### Crystals that contain arsenic: band gap and refractive index at 193 nm

This table gives the band gap and refractive index at 193 nm of 6 crystals that contain arsenic. The values come from r2SCAN calculations run in VASP 6.6.1. The column with the mean atomic mass comes from the formula alone.

| crystal | structure | band gap (eV) | refractive index at 193 nm | mean atomic mass (u) |
|---|---|---|---|---|
| Ba3AsPS8 | P3m1 | 1.7 | 2.29 | 59.6 |
| Ba3As2S8 | P-3m1 | 1.6 | 2.36 | 62.9 |
| Mg2AsP7 | P1 | 0.7 | 2.11 | 34.0 |
| MgAs2P2 | P2_1/c | 0.4 | 1.88 | 47.2 |
| MgAs3P | Pc | 0.4 | 1.68 | 56.0 |
| MgAs4 | P2_1/c | 0.3 | 1.52 | 64.8 |

The refractive index at 193 nm ranges from 1.52 for MgAs4 to 2.36 for Ba3As2S8. As a rule, a larger band gap comes with a higher refractive index at 193 nm. The trend is clear but not strict. Against the trend, the refractive index at 193 nm of Ba3AsPS8 is lower than that of Ba3As2S8, at 2.29 against 2.36. This holds although the band gap of Ba3AsPS8 is larger, at 1.7 eV against 1.6 eV.